## Calculated density of states near the Fermi level and work function of films that contain gold

Below are the density of states near the Fermi level and work function of 9 films that contain gold, obtained from r2SCAN+rVV10 calculations in VASP. Geometries come from a separate, earlier relaxation with PBEsol.

| crystal | crystal structure | film | DOS within 0.2 eV of the Fermi level (states/eV per atom) | work function (eV) |
|---|---|---|---|---|
| AlGaAu(110) | – | 11 Å, Al at the surface | 0.291 | 4.695 |
| Ga3Au2Sb(111) | – | 14 Å, Sb at the surface | 0.321 | 4.426 |
| Al3Ga5Au5Sn2(110) | – | 11 Å, Sn at the surface | 0.340 | 4.441 |
| Zn2AgAu(110) | Heusler | 6.6 Å | 0.342 | 4.744 |
| AuSb2(001) | Pa-3 | 13.3 Å | 0.355 | 4.554 |
| Mg2Al3Ga5Au5(110) | – | 11 Å, Mg at the surface | 0.363 | 4.309 |
| Y3Mg3Tl2Au(10-10) | – | 13 Å, Au at the surface | 0.417 | 3.152 |
| In4Au(100) | C2/m | 12.3 Å | 0.441 | 4.208 |
| Ni6Cu2AuSn3(10-10) | P-3m1 | 7.3 Å | 0.663 | 4.751 |

At the top of the density of states near the Fermi level scale stands Ni6Cu2AuSn3(10-10) with 0.663 states/eV per atom, at the bottom AlGaAu(110) with 0.291 states/eV per atom. Between the work function and the density of states near the Fermi level of these crystals there is no clear connection.